Density of states near the Fermi level and work function of films with (110) faces from calculation

The table lists 14 films with (110) faces with their density of states near the Fermi level and work function, calculated with PBEsol in VASP. Before these calculations, the crystal structures had been relaxed with PBE.

```
crystal         crystal structure    film  DOS within 0.2 eV of the Fermi level (states/eV per atom)  work function (eV)
Pd(110)                       fcc   9.8 Å                                                      2.384                5.02
NiPdSiGe(110)                Pmm2   7.1 Å                                                      0.404                4.81
TiRe2Mo(110)              Heusler  11.0 Å                                                      0.896                4.76
TiAlNiRu(110)                P4mm   8.7 Å                                                      0.497                4.58
ZnNi(110)                  P4/mmm   7.7 Å                                                      0.523                4.58
NbAl3Pt2(110)              Pmc2_1  11.2 Å                                                      0.561                4.56
TiRu(110)               CsCl type  13.1 Å                                                      0.639                4.55
Cu(110)                       fcc  14.2 Å                                                      0.304                4.45
TiVSi2Ge2(110)               F222   8.4 Å                                                      0.793                4.17
ZrTiSi4(110)                 F222   6.4 Å                                                      0.542                4.04
TiAl(110)                  P4/mmm   4.0 Å                                                      2.178                3.97
LiGa2Ru(110)              Heusler   4.3 Å                                                      0.584                3.89
Li2AgSn(110)                F-43m   4.7 Å                                                      0.415                3.83
ZrN(110)                rock salt   6.5 Å                                                      0.488                3.02
```

The highest density of states near the Fermi level belongs to Pd(110), at 2.384 states/eV per atom. The lowest belongs to Cu(110), at 0.304 states/eV per atom. Sorting the crystals by work function gives no clear pattern in their density of states near the Fermi level. The work function is 4.04 eV for ZrTiSi4(110) and 3.97 eV for TiAl(110), nearly the same. The density of states near the Fermi level, however, is 0.542 states/eV per atom for ZrTiSi4(110) and 2.178 states/eV per atom for TiAl(110).